This table covers 17 crystals that contain bromine. Their minimum direct gap and elastic constant C11 were obtained from calculations with PBEsol in the unnamed code.

```
crystal     structure  minimum direct gap (eV)  C11 (GPa)
Li5BrCl4       I4/mmm                     5.89       63.9
Na5BrCl4       I4/mmm                     4.64       42.8
K4BrCl3          R-3m                     4.55       29.5
Li6BrClO2      P4/mmm                     4.52       95.9
Cs5RbBr6        P-3m1                     4.30       20.1
K2Na3Br5       I4/mmm                     3.99       29.4
BaBr2           P-62m                     3.67       50.4
Na6CdBr8        Fm-3m                     3.34       36.6
Rb2IBrO6          R3m                     3.15       46.2
Cs2ZrBr6        Fm-3m                     2.74       17.1
Pb5Br8Cl2        P4/n                     2.48       62.5
Ag5BrCl4       I4/mmm                     2.18       64.7
Cs2ScInBr6      Fm-3m                     2.06       41.8
LiCuIBr          P3m1                     1.72       48.8
InSb2BrO4      P4/mmm                     1.66      179.5
Cs2SnBr6        Fm-3m                     1.27       16.8
LaSc2S4Br      P4/mmm                     0.68       92.4
```

Among the crystals listed, InSb2BrO4 has the highest elastic constant C11, at 179.5 GPa, and Cs2SnBr6 the lowest elastic constant C11, at 16.8 GPa. In these crystals, the elastic constant C11 and the minimum direct gap do not appear to be related in any clear way. The 3 crystals that contain oxygen have a mean elastic constant C11 of 107.2 GPa. For the others, the mean is 44.1 GPa.

Whether all of these crystals can be prepared is not shown by such calculations, and several exist only in theory.